The table below lists formation energy and Fermi velocity for 9 crystals of space group R-3m, calculated with SCAN in VASP.

\begin{tabular}{lrr}
\hline
crystal & formation energy (eV/atom) & mean Fermi velocity (×10⁵ m/s) \\
\hline
TiAl & -0.22 & 2.8 \\
Sc2TeSe & -1.51 & 3.3 \\
Sc2SeS & -1.97 & 4.2 \\
NiIr & -0.02 & 4.3 \\
HfTiGe2 & -0.60 & 4.3 \\
VMoC2 & -0.20 & 5.3 \\
PtIr & 0.10 & 5.5 \\
RhIr & -0.04 & 6.6 \\
InBi & 0.14 & 11.3 \\
\hline
\end{tabular}

Of all entries, InBi has the highest Fermi velocity (11.3 ×10⁵ m/s) and TiAl the lowest (2.8 ×10⁵ m/s). In general, the formation energy is higher where the Fermi velocity is higher. Sc2SeS and TiAl do not follow the tendency. The Fermi velocity is 4.2 ×10⁵ m/s for Sc2SeS and 2.8 ×10⁵ m/s for TiAl, so higher for Sc2SeS, while the formation energy of Sc2SeS (-1.97 eV/atom) is lower than that of TiAl (-0.22 eV/atom).